## Table of shear modulus, elastic constant C11, Debye temperature and elastic constant C13 for crystals that contain niobium

Here the calculated shear modulus, elastic constant C11, Debye temperature and elastic constant C13 are shown for 12 crystals that contain niobium. The values come from MACE-MPA-0 calculations carried out in MACE 0.3.16.

```
crystal	shear modulus (GPa)	C11 (GPa)	elastic Debye temperature (K)	C13 (GPa)
KNbSO2 (P4mm)	31.53	126.11	379	31.6
Li2NbCr3O8 (R-3m)	44.25	167.76	486	63.4
TiNb2Ru3 (P4/mmm)	65.03	340.36	350	165.8
Zr2NbO6 (P-3m1)	86.60	362.38	562	219.9
HfNbSi2O8 (I-4m2)	88.90	346.07	589	143.3
NbAl5Rh4 (P4/mmm)	91.58	293.56	480	145.8
Ta2NbN3 (P-6)	99.40	485.78	428	266.4
NbP2 (I4/mmm)	100.14	364.51	560	125.2
Rb2TaNbO6 (P4/mmm)	112.85	343.45	571	81.2
ZrTi2NbN4 (R3m)	127.11	432.10	665	205.8
NbMoC (P4/nmm)	130.33	471.68	553	193.5
Ta5Nb5Si6 (I-4)	133.71	460.32	482	187.0
```

The highest elastic constant C11 in the table belongs to Ta2NbN3 (485.78 GPa), and the lowest to KNbSO2 (126.11 GPa). In this table, a higher elastic constant C13 mostly goes along with a higher elastic constant C11. This does not hold for TiNb2Ru3 and NbP2. Although TiNb2Ru3 has the higher elastic constant C13 of the two (165.8 GPa against 125.2 GPa), its elastic constant C11 is lower, at 340.36 GPa against 364.51 GPa. The comparison of Zr2NbO6 with Ta5Nb5Si6 gives a further exception. Although Zr2NbO6 reaches a higher elastic constant C13 of 219.9 GPa, compared with 187.0 GPa for Ta5Nb5Si6, its elastic constant C11 (362.38 GPa) is lower than that of Ta5Nb5Si6 (460.32 GPa). Taken together, the 5 crystals in the table that contain oxygen have a mean elastic constant C11 of 269.15 GPa. For the other crystals, the mean is 406.90 GPa.